Computed Fermi velocity and density of states near the Fermi level for crystals with the half-Heusler structure

Below are calculated Fermi velocity and density of states near the Fermi level for 14 crystals with the half-Heusler structure. The values come from WC calculations run in Elk. Before these calculations, all structures were relaxed with PBEsol. The mean atomic mass follows directly from the composition and is not a calculated quantity.

```json
[
  {"crystal": "AlCuAu", "mean Fermi velocity (×10⁵ m/s)": 11.60, "mean atomic mass (u)": 95.83, "DOS within 0.2 eV of the Fermi level (states/eV per atom)": 0.36},
  {"crystal": "AlCuAg", "mean Fermi velocity (×10⁵ m/s)": 11.46, "mean atomic mass (u)": 66.13, "DOS within 0.2 eV of the Fermi level (states/eV per atom)": 0.38},
  {"crystal": "AlCuRh", "mean Fermi velocity (×10⁵ m/s)": 5.74, "mean atomic mass (u)": 64.48, "DOS within 0.2 eV of the Fermi level (states/eV per atom)": 0.45},
  {"crystal": "NiPdSi", "mean Fermi velocity (×10⁵ m/s)": 6.97, "mean atomic mass (u)": 64.40, "DOS within 0.2 eV of the Fermi level (states/eV per atom)": 0.58},
  {"crystal": "NiPtSi", "mean Fermi velocity (×10⁵ m/s)": 6.75, "mean atomic mass (u)": 93.95, "DOS within 0.2 eV of the Fermi level (states/eV per atom)": 0.60},
  {"crystal": "HfPtSn", "mean Fermi velocity (×10⁵ m/s)": 6.36, "mean atomic mass (u)": 164.09, "DOS within 0.2 eV of the Fermi level (states/eV per atom)": 0.63},
  {"crystal": "HfPdSn", "mean Fermi velocity (×10⁵ m/s)": 5.64, "mean atomic mass (u)": 134.54, "DOS within 0.2 eV of the Fermi level (states/eV per atom)": 0.70},
  {"crystal": "TaNiSi", "mean Fermi velocity (×10⁵ m/s)": 3.85, "mean atomic mass (u)": 89.24, "DOS within 0.2 eV of the Fermi level (states/eV per atom)": 0.73},
  {"crystal": "RuSiGe", "mean Fermi velocity (×10⁵ m/s)": 4.79, "mean atomic mass (u)": 67.26, "DOS within 0.2 eV of the Fermi level (states/eV per atom)": 0.76},
  {"crystal": "HfNiSn", "mean Fermi velocity (×10⁵ m/s)": 4.69, "mean atomic mass (u)": 118.63, "DOS within 0.2 eV of the Fermi level (states/eV per atom)": 0.80},
  {"crystal": "NiIrSi", "mean Fermi velocity (×10⁵ m/s)": 3.63, "mean atomic mass (u)": 93.00, "DOS within 0.2 eV of the Fermi level (states/eV per atom)": 0.81},
  {"crystal": "HfRuSi", "mean Fermi velocity (×10⁵ m/s)": 3.06, "mean atomic mass (u)": 102.55, "DOS within 0.2 eV of the Fermi level (states/eV per atom)": 1.27},
  {"crystal": "NbCoSb", "mean Fermi velocity (×10⁵ m/s)": 2.10, "mean atomic mass (u)": 91.20, "DOS within 0.2 eV of the Fermi level (states/eV per atom)": 1.51},
  {"crystal": "DyNiSb", "mean Fermi velocity (×10⁵ m/s)": 0.41, "mean atomic mass (u)": 114.32, "DOS within 0.2 eV of the Fermi level (states/eV per atom)": 2.72}
]
```

- In the table, DyNiSb has the lowest Fermi velocity, 0.41 ×10⁵ m/s, and AlCuAu the highest, 11.60 ×10⁵ m/s.
- A higher Fermi velocity mostly goes with a lower density of states near the Fermi level.
- Compare NiPtSi and AlCuRh: Fermi velocity 6.75 ×10⁵ m/s and 5.74 ×10⁵ m/s, density of states near the Fermi level 0.60 states/eV per atom and 0.45 states/eV per atom. Despite the higher Fermi velocity, NiPtSi has the higher density of states near the Fermi level.
- Averaged over the 3 crystals that contain copper, the Fermi velocity is 9.60 ×10⁵ m/s, against 4.39 ×10⁵ m/s for the rest.